# A table of minimum direct gaps for crystals of three elements

Here we have calculated the minimum direct gaps for 9 crystals of three elements, using PBEsol+D3(BJ) as the method and VASP as the program, and collected the results in a table. The structures used here were not relaxed with the same method but had been relaxed beforehand with PBEsol. The mean atomic mass in the table is not a result of the calculations. It follows directly from the chemical formula.

```
crystal   structure  minimum direct gap (eV)  mean atomic mass (u)
Si2GeN4      P2_1/m                    3.770                 26.40
Si3Ge3N8         Pm                    3.328                 29.59
K2SnCl6       Fm-3m                    2.357                 45.51
Cs2SiSe3       C2/m                    2.237                 88.47
AlGa4P5         R3m                    1.735                 46.07
CdPbSe2         R3m                    1.536                119.39
ZnSiN2         P3m1                    0.734                 30.37
In3AsP2          Cc                    0.247                 80.22
AlGa4Sb5        R3m                    0.156                 91.47
```

Of all the crystals listed, Si2GeN4 has the largest minimum direct gap (3.770 eV) and AlGa4Sb5 the smallest (0.156 eV). There is a clear inverse trend between the minimum direct gap and the mean atomic mass. On the whole, the crystals with a larger minimum direct gap show a lower mean atomic mass. Not every pair follows the trend, however. Cs2SiSe3 has a larger minimum direct gap than ZnSiN2, with 2.237 eV compared with 0.734 eV, but its mean atomic mass of 88.47 u is higher than the 30.37 u of ZnSiN2. The tendency also fails for CdPbSe2 compared with In3AsP2. Here CdPbSe2 is the crystal with the larger minimum direct gap (1.536 eV versus 0.247 eV), and still its mean atomic mass is higher, since it comes to 119.39 u, whereas In3AsP2 has 80.22 u. If we separate the crystals that contain silicon from the others, we find a mean minimum direct gap of 2.517 eV for these 4 and 1.206 eV for the remaining ones.